Density of states near the Fermi level and mean nearest-neighbour distance for a set of films with (111) faces

The values below are calculated, not measured. They give the density of states near the Fermi level and mean nearest-neighbour distance of 11 films with (111) faces, from PBEsol runs in VASP 6.6.1.

```
crystal        crystal structure                     film  DOS within 0.2 eV of the Fermi level (states/eV per atom)  mean nearest-neighbour distance (Å)
Pd(111)                        –  13 Å, Pd at the surface                                                       2.20                                 2.73
Cu(111)                      fcc                    8.3 Å                                                       0.33                                 2.50
Fe3Ni(111)            Cu3Au type                    6.0 Å                                                       1.16                                 2.45
Au(111)                      fcc                    4.7 Å                                                       0.31                                 2.89
Zr(111)                      fcc                   12.9 Å                                                       1.40                                 3.07
Ir(111)                        –  11 Å, Ir at the surface                                                       1.14                                 2.68
Fe(111)                      bcc                    7.2 Å                                                       1.28                                 2.34
ScIn3(111)                     –  13 Å, In at the surface                                                       0.55                                 3.07
IrRu2Ge3(111)                  –  14 Å, Ir at the surface                                                       0.89                                 2.48
Fe2Ni3(111)                    –  10 Å, Fe at the surface                                                       1.36                                 2.45
Rb2WCl6(111)               Fm-3m                   11.4 Å                                                       1.23                                 2.60
```

For these crystals, the mean nearest-neighbour distance and the density of states near the Fermi level do not seem to be related.